Below are the calculated density of states near the Fermi level and change in volume per atom of 6 point defects in crystals that contain boron. All values were obtained with TPSS in VASP.

```
crystal  crystal structure                                         defect  DOS within 0.4 eV of the Fermi level (states/eV per atom)  change in volume (%)
InBSbN                P3m1                     Be-doped, cell of 36 atoms                                                       0.15                   0.7
WB3                   R-3m                                          25% V                                                       0.11                  -1.7
W2B                 I4/mcm  25% Re, −2% biaxial strain in the (001) plane                                                       0.55                  -1.2
TiB2                P6/mmm                                       12.5% Nb                                                       0.17                   1.3
V2B3                  Cmcm                                        8.33% C                                                       0.42                  -0.6
ThTiB4                Cmmm                                        12.5% C                                                       0.26                  -2.5
```

The density of states near the Fermi level and the change in volume per atom show no clear relation in this table.